The table below lists 10 crystals of space group Pm that contain nitrogen with their formation energy and band gap. All values were calculated with LDA in Quantum ESPRESSO. Band gaps calculated with LDA are usually smaller than measured ones.

```
crystal,formation energy (eV/atom),band gap (eV)
Hf5GeN8,-1.547,1.347
HfSi2N4,-1.427,2.369
HfSi4GeN8,-1.242,2.870
YAlGa2N4,-1.174,1.741
Si2GeN4,-1.104,3.813
Nb3Al2GaN8,-1.072,0.465
Nb3AlGa2N8,-0.934,0.472
V2W3C2N3,-0.843,0.000
Nb2W3C2N3,-0.840,0.000
CrWMo6N8,-0.814,0.000
```

Averaged over the 3 crystals that contain silicon, the band gap is 3.017 eV, compared with 0.575 eV for the rest. On the whole, a larger band gap goes with a lower formation energy in this table. Expect some exceptions. An example that breaks the pattern: Si2GeN4 (band gap 3.813 eV, formation energy -1.104 eV/atom) and Hf5GeN8 (band gap 1.347 eV, formation energy -1.547 eV/atom). Although the band gap of Si2GeN4 is larger, its formation energy is higher.